For this report, 11 crystals that contain zinc were studied. Their formation energy and band gap, as calculated with PBEsol in SIESTA, are shown in the table.

| crystal | formation energy (eV/atom) | band gap (eV) |
|---|---|---|
| SrLaTaZnO6 (F-43m) | -2.965 | 2.878 |
| ZnInCdCuS4 (I-4) | -0.629 | 0.674 |
| Zn2Cd2GeSnO8 (Pmm2) | -1.474 | 0.446 |
| Zn3Ru2 (P4_132) | -0.097 | 0.000 |
| Zn2NiPd (Pmmm) | -0.404 | 0.000 |
| Zn3Au3As2 (Pmm2) | 0.143 | 0.000 |
| ZnPb3Te3Se (P4/mmm) | -0.309 | 0.000 |
| YZnSn (Imma) | -0.480 | 0.000 |
| ZnSe (rock salt) | -0.440 | 0.000 |
| ZnCr6GeC2 (P4/mmm) | 0.038 | 0.000 |
| Mn2ZnCu (P4/mmm) | 0.124 | 0.000 |

As a rough trend, the formation energy is lower for crystals whose band gap is larger. ZnInCdCuS4 and Zn2Cd2GeSnO8 go against this tendency. ZnInCdCuS4 has the larger band gap of the two (0.674 eV against 0.446 eV), but its formation energy (-0.629 eV/atom) is higher than that of Zn2Cd2GeSnO8 (-1.474 eV/atom). Among these crystals, the formation energy is highest for Zn3Au3As2 (0.143 eV/atom) and lowest for SrLaTaZnO6 (-2.965 eV/atom). The band gaps from PBEsol are usually below the measured band gaps.